Table of maximum atomic spin moment and gap between filled and empty levels for point defects in crystals that contain calcium

Consider 7 point defects in crystals that contain calcium. For each of them, maximum atomic spin moment and gap between filled and empty levels were calculated with LDA, using Quantum ESPRESSO, and the results are collected in the table.

```
crystal	crystal structure	defect	max. spin moment of an atom (μB)	gap between filled and empty levels (eV)
CaO	rock salt	12.5% Ge	0.59	0.000
CaClF	P4/nmm	12.5% O, +0.75% biaxial strain in the (001) plane	0.55	0.000
CaZrO3	P3m1	Zr vacancy, +2% biaxial strain in the (0001) plane, cell of 29 atoms	0.47	0.485
BaCaCl2F2	P4mm	Se-doped, cell of 24 atoms	0.44	0.318
CaMg3O8	R-3	Mg vacancy, cell of 23 atoms	0.24	0.000
CaF2	fluorite	Ca vacancy, cell of 23 atoms	0.18	0.000
CsCaH3	R-3m	H vacancy, −1% biaxial strain in the (111) plane, cell of 44 atoms	0.03	0.042
```

Of all entries, CaO with 12.5% Ge shows the largest maximum atomic spin moment (0.59 μB), while the H vacancy in CsCaH3 shows the smallest (0.03 μB). No clear connection between maximum atomic spin moment and gap between filled and empty levels can be read from these values.